**Crystals of space group Cc that contain sulfur: formation energy, mean nearest-neighbour distance and band gap**

Here we look at 10 crystals of space group Cc that contain sulfur. The table shows their formation energy, mean nearest-neighbour distance and band gap. We calculated these values with PBE, using the unnamed code.

```
crystal,formation energy (eV/atom),mean nearest-neighbour distance (Å),band gap (eV)
Li2GeSe2S,-0.81,2.3930,1.690
Au2BiSbS4,-0.20,2.3951,1.267
Ag2GeS3,-0.23,2.3365,0.304
Li2GeS3,-0.91,2.2807,2.387
Ga2Te2S,-0.41,2.4678,0.777
GaCuSeS,-0.53,2.3431,0.338
ScBS2O,-1.71,1.7093,2.122
Ga2S3,-0.68,2.2712,1.674
ScBSO2,-2.33,1.6160,3.080
Li2GeSeS2,-0.86,2.3070,1.914
```

- There is a tendency in the table. Crystals with a higher formation energy generally show a larger mean nearest-neighbour distance. It holds for most crystals, but not necessarily for all.
- Take Ag2GeS3 and Li2GeSe2S as a counterexample. Their formation energy values are -0.23 eV/atom and -0.81 eV/atom. Their mean nearest-neighbour distance values are 2.3365 Å and 2.3930 Å. So Ag2GeS3 has the higher formation energy, but its mean nearest-neighbour distance is smaller.
- Which crystal has the largest mean nearest-neighbour distance? The answer is Ga2Te2S, with 2.4678 Å. The smallest mean nearest-neighbour distance is found for ScBSO2, with 1.6160 Å.